## Calculated band gap, Young's modulus and transverse speed of sound for crystals that contain gallium

Listed here are 12 crystals that contain gallium with their band gap, Young's modulus and transverse speed of sound. These are calculated values, obtained with PBEsol in the unnamed code, not measurements.

```
crystal	band gap (eV)	Young's modulus (GPa)	transverse speed of sound (km/s)
AlGa3In2N6 (P3m1)	0.5	207	3.63
AlGa3PN3 (P3m1)	0.0	201	4.01
Al2GaIn2B3P8 (Pm)	0.3	142	3.90
Al3Ga3AsP5 (Cm)	1.4	120	3.70
AlGaS3 (R-3)	1.6	107	3.33
Ga6SbAs5 (P3m1)	0.0	96	2.68
Al2Ga2Sb3As (R3m)	0.3	81	2.58
Ga3In3SbAs5 (Cm)	0.0	78	2.35
GaIn5SbP5 (P3m1)	0.0	76	2.44
Al4GaSb5 (R3m)	0.6	75	2.56
MgGa2Te4 (I-4)	1.3	40	1.75
ScGaP2O8 (P-4)	5.0	30	2.24
```

Broadly, the Young's modulus follows the transverse speed of sound: a higher transverse speed of sound mostly goes with a higher Young's modulus. Al2GaIn2B3P8 and AlGa3In2N6 show an exception. The transverse speed of sound is higher for Al2GaIn2B3P8 (3.90 km/s, against 3.63 km/s for AlGa3In2N6), yet the Young's modulus of Al2GaIn2B3P8 is lower: 142 GPa against 207 GPa.

Another case that does not follow the tendency involves Al4GaSb5 and Ga3In3SbAs5. With 2.56 km/s, the transverse speed of sound of Al4GaSb5 is higher than the 2.35 km/s of Ga3In3SbAs5, while the Young's modulus of Al4GaSb5 is lower, 75 GPa against 78 GPa. The highest Young's modulus in the table belongs to AlGa3In2N6 (207 GPa). The lowest Young's modulus belongs to ScGaP2O8 (30 GPa). AlGa3In2N6 and Al3Ga3AsP5 have nearly the same transverse speed of sound (3.63 km/s and 3.70 km/s), but clearly different Young's moduli: 207 GPa and 120 GPa.